For 8 crystals that contain niobium, density and volume per atom were calculated with rev-vdW-DF2 in VASP and are tabulated below. Only the mean atomic mass is not a calculated quantity, as it is set by the formula.

```
crystal     structure  density (g/cm³)  mean atomic mass (u)  volume per atom (Å³)
TaNbPdS6           Cm            5.499                  63.6                19.213
Nb2Mo2Se7S       P3m1            6.370                  80.2                20.911
NbWTe4          P-6m2            8.381                 131.2                25.992
NbN         rock salt            8.312                  53.5                10.680
NbVSe4            R3m            6.196                  76.6                20.536
NbPtTe2S2        P2/m            7.590                 101.2                22.143
Ta3NbSe8         Imm2            7.895                 105.6                22.216
NbPtSe4        P2_1/m            7.742                 100.6                21.587
```

Ranking the crystals by mean atomic mass gives the same sequence as ranking them by volume per atom. NbWTe4 shows the largest volume per atom here (25.992 Å³), while NbN shows the smallest (10.680 Å³).